**Maximum atomic spin moments of crystals of three elements**

The values in this table are calculated maximum atomic spin moments for 17 crystals of three elements, obtained with PBE+U as implemented in VASP. All calculations use crystal structures relaxed previously with PBE. The mean atomic mass is taken from the formula rather than from the calculations.

```
crystal          structure  max. spin moment of an atom (μB)  mean atomic mass (u)
KNiF3     cubic perovskite                               1.8                    31
MnAl2Te4             I-42m                               4.5                    88
GaCuO2                P3m1                               0.1                    41
MoGeO4                Cmmm                               1.0                    39
YFeO3                 R-3c                               4.3                    39
ZnCo3F8               P2/m                               2.8                    33
TiIn3O6                 R3                               0.4                    49
NbV2O6               P-3m1                               1.7                    32
Na2MnCl4              Pbam                               4.6                    35
VP2O7                 P2_1                               1.0                    22
Mn3ZnF8               P2/m                               4.7                    32
ScFeO3                R-3c                               4.3                    30
LaGd3O6                 Pm                               6.8                    71
Rb2NiO2             I4/mmm                               1.5                    52
MnZn4S5               P3m1                               4.5                    48
Cs3CoBr5            I4/mcm                               2.6                    95
NaMnO2                C2/m                               3.9                    27
```

The mean atomic mass and the maximum atomic spin moment show no clear relation in this table. The maximum atomic spin moment is largest for LaGd3O6 (6.8 μB) and smallest for GaCuO2 (0.1 μB). The mean maximum atomic spin moment is 4.4 μB for the 5 crystals that contain manganese and 2.4 μB for the others.